## Calculated formation energy, effective electron mass and minimum direct gap of crystals that contain copper

Using VASP at the HSE06 level, we obtain the formation energy, effective electron mass and minimum direct gap of 11 crystals that contain copper, listed in the table.

| crystal | formation energy (eV/atom) | electron mass (mₑ) | minimum direct gap (eV) |
|---|---|---|---|
| Cu2HgSiS4 (I-42m) | -0.51 | 0.215 | 1.67 |
| AlCd2CuTe4 (I-42m) | -0.54 | 0.121 | 1.79 |
| CuScO2 (R-3m) | -2.58 | 0.680 | 3.71 |
| AlCuS2 (R-3m) | -0.86 | 0.390 | 3.40 |
| LaCuO2 (P6_3/mmc) | -2.49 | 0.775 | 4.02 |
| CuAsN2 (I-42d) | 0.38 | 0.239 | 1.66 |
| YCuS2 (R-3m) | -1.56 | 0.673 | 3.71 |
| Mg2InCuS4 (I-42m) | -1.08 | 0.234 | 2.49 |
| Cu2HgSiSe4 (I-42m) | -0.43 | 0.114 | 1.03 |
| Mg2AlCuS4 (I-42m) | -1.25 | 0.248 | 3.52 |
| GaCuS2 (I-42d) | -0.72 | 0.196 | 2.20 |

In most cases a larger minimum direct gap comes with a larger effective electron mass. GaCuS2 departs from this tendency. Its minimum direct gap is larger than that of CuAsN2 (2.20 eV against 1.66 eV), but its effective electron mass is smaller (0.196 mₑ against 0.239 mₑ). The largest value of the effective electron mass belongs to LaCuO2 (0.775 mₑ) and the smallest to Cu2HgSiSe4 (0.114 mₑ).